For 10 crystals of space group P3m1, the transverse speed of sound, maximum zone-centre phonon frequency without LO shift and bulk modulus given below were calculated with PET-OMat-S using UPET 0.3.1.

```
crystal    transverse speed of sound (km/s)  max. phonon at Γ, no LO shift (cm⁻¹)  bulk modulus (GPa)
Ge2Sn3Pb                                1.7                                194.72                36.2
CuAuSnBi                                1.2                                186.88                69.7
EuGeN2                                  1.4                                693.10                83.5
TiCuAg2                                 1.7                                235.69                99.6
Al3NiCu                                 4.1                                373.49               119.6
ZnGeN2                                  3.7                                736.02               142.4
CoIrRuSi6                               2.5                                349.64               165.4
Ni3PtSiGe                               2.1                                347.95               193.0
HfVWC3                                  3.9                                660.21               285.9
NbW3CN3                                 3.5                                708.58               343.9
```

CuAuSnBi has the lowest transverse speed of sound (1.2 km/s), and Al3NiCu the highest (4.1 km/s). In most cases the bulk modulus is higher where the transverse speed of sound is higher. Al3NiCu departs from this: its transverse speed of sound is higher than that of Ni3PtSiGe (4.1 km/s against 2.1 km/s), yet its bulk modulus is lower (119.6 GPa against 193.0 GPa).